Substitution energy and maximum gap near the Fermi level of point defects in crystals that contain silicon

For 11 point defects in crystals that contain silicon, the substitution energy and maximum gap near the Fermi level were calculated with PBEsol in GPAW, and the results are collected below.

```json
[
  {"crystal": "YNbSi2O8", "crystal structure": "I-4", "defect": "P-doped, cell of 24 atoms", "substitution energy (eV)": 6.6, "max. gap near the Fermi level (eV)": 1.346},
  {"crystal": "Si2GeN4", "crystal structure": "P2_1/m", "defect": "Ce-doped, cell of 28 atoms", "substitution energy (eV)": 2.9, "max. gap near the Fermi level (eV)": 1.539},
  {"crystal": "SiC", "crystal structure": "wurtzite", "defect": "B-doped, −0.75% biaxial strain in the (0001) plane, cell of 36 atoms", "substitution energy (eV)": 2.2, "max. gap near the Fermi level (eV)": 1.976},
  {"crystal": "ZrSiC2", "crystal structure": "R3m", "defect": "B-doped, +3.6% biaxial strain in the (0001) plane, cell of 28 atoms", "substitution energy (eV)": 2.2, "max. gap near the Fermi level (eV)": 0.822},
  {"crystal": "Si5Ge2", "crystal structure": "R3m", "defect": "B-doped, cell of 42 atoms", "substitution energy (eV)": 0.7, "max. gap near the Fermi level (eV)": 0.281},
  {"crystal": "Si5Sn", "crystal structure": "I-4m2", "defect": "Sb-doped, cell of 30 atoms", "substitution energy (eV)": 0.4, "max. gap near the Fermi level (eV)": 0.274},
  {"crystal": "SiGeS4", "crystal structure": "I-4", "defect": "Cl-doped, cell of 30 atoms", "substitution energy (eV)": 0.4, "max. gap near the Fermi level (eV)": 1.005},
  {"crystal": "SiGe", "crystal structure": "R-3m", "defect": "P-doped, −1% biaxial strain in the (0001) plane, cell of 28 atoms", "substitution energy (eV)": 0.2, "max. gap near the Fermi level (eV)": 0.217},
  {"crystal": "Ti4Pt4SiGe3", "crystal structure": "Amm2", "defect": "Zr-doped, cell of 24 atoms", "substitution energy (eV)": -0.2, "max. gap near the Fermi level (eV)": 0.894},
  {"crystal": "ZnCu2SiSe4", "crystal structure": "I-4", "defect": "Ga-doped, cell of 32 atoms", "substitution energy (eV)": -0.3, "max. gap near the Fermi level (eV)": 0.619},
  {"crystal": "Si7Ge5N16", "crystal structure": "P1", "defect": "Al-doped, cell of 28 atoms", "substitution energy (eV)": -0.7, "max. gap near the Fermi level (eV)": 3.648}
]
```

Knowing the maximum gap near the Fermi level of one of these crystals tells us little about its substitution energy. Of the crystals in the table, Al-doped Si7Ge5N16 has the largest maximum gap near the Fermi level, at 3.648 eV, while P-doped SiGe has the smallest, at 0.217 eV. Each defect is neutral, and its energy assumes that atoms are exchanged with the pure elements.